This table gives the minimum direct gap and volume per atom for 12 crystals of two elements. The values come from calculations with PBEsol+U, done in Quantum ESPRESSO.

```
crystal,minimum direct gap (eV),volume per atom (Å³)
HfO2 (I4_1/amd),4.76,13.91
HfO2 (P4_2/nmc),4.73,10.90
ZrO2 (P4_2/nmc),4.12,11.09
CO2 (Fd-3m),4.05,10.45
TiO2 (Fd-3m),3.54,24.23
MgO (zinc blende),3.51,11.97
GeO2 (I4_1/amd),2.94,10.51
GeO2 (Fd-3m),2.87,20.83
ZnS (zinc blende),2.24,19.47
CuI (zinc blende),1.72,26.95
SnO2 (Fd-3m),1.51,28.98
CdS (zinc blende),0.97,24.83
```

As a tendency, the volume per atom is smaller in crystals whose minimum direct gap is larger. This does not hold for every pair. Compare HfO2 (I4_1/amd) with GeO2 (I4_1/amd). The minimum direct gap is larger for HfO2 (I4_1/amd) (4.76 eV) than for GeO2 (I4_1/amd) (2.94 eV). Still, the volume per atom of HfO2 (I4_1/amd) is larger, at 13.91 Å³ against 10.51 Å³.

Compare TiO2 with MgO. Their values of minimum direct gap are close, at 3.54 eV and 3.51 eV. Their values of volume per atom are not: 24.23 Å³ and 11.97 Å³. Among the crystals, 9 contain oxygen. Their mean minimum direct gap is 3.56 eV, against 1.64 eV for the rest.